## Crystals that contain tungsten: calculated volume per atom and minimum optical phonon frequency

For 10 crystals that contain tungsten, the volume per atom and minimum optical phonon frequency were computed with EAM. The program used was LAMMPS. The table summarises the results.

```
crystal  structure  volume per atom (Å³)  min. optical phonon at Γ (cm⁻¹)
AgW4          Fmmm                16.423                            52.67
TiW6          C2/m                16.126                            84.68
Ta2W     CdI2 type                17.203                            98.49
Pt6WMo2       C2/m                15.622                            40.17
TiW4          Fmmm                16.190                            61.06
Co6WMo       P-6m2                12.170                           -89.97
Ta3W4         C2/m                16.641                           113.54
Ta3W5         Pmmm                16.523                            75.70
W3Mo5         C2/m                15.797                           113.93
TaAlW        P-6m2                17.441                           -98.28
```

Knowing the volume per atom of a crystal in this table does not allow a reliable guess at its minimum optical phonon frequency. Among these crystals, the minimum optical phonon frequency is highest for W3Mo5 and lowest for TaAlW, with values of 113.93 cm⁻¹ and -98.28 cm⁻¹ respectively. In the table of phonon frequencies, a negative value should be read as an imaginary frequency. Such a frequency indicates that the structure is not stable in this form.